SIESTA was used with BLYP for all entries. The table holds maximum atomic spin moment and gap between filled and empty levels. It covers 8 point defects in crystals that contain oxygen. These calculations used fixed structures. They had been relaxed earlier with PBE.

| crystal | crystal structure | defect | max. spin moment of an atom (μB) | gap between filled and empty levels (eV) |
|---|---|---|---|---|
| TiO2 | I4_1/amd | N-doped, +2.4% biaxial strain in the (001) plane, cell of 30 atoms | 0.716 | 0.66 |
| Na2ZnGeO4 | C2/m | Cu-doped, cell of 32 atoms | 0.548 | 0.59 |
| Ba2MnO3 | C2/c | Cr-doped, cell of 24 atoms | 4.195 | 0.37 |
| SrFe2P4O14 | P-1 | Mn-doped, cell of 42 atoms | 4.024 | 0.34 |
| MgHfAl2O6 | Imm2 | Bi-doped, cell of 40 atoms | 0.386 | 0.20 |
| LiNbGeO5 | Pnma | Li-on-Nb antisite, cell of 32 atoms | 1.298 | 0.00 |
| ZrHfO4 | I4_1/a | Zr vacancy, cell of 23 atoms | 0.657 | 0.00 |
| MgZn5O6 | Cm | Zn vacancy (site 4 of 5), cell of 23 atoms | 0.413 | 0.00 |

Sort the crystals by gap between filled and empty levels. The maximum atomic spin moment then shows no clear order.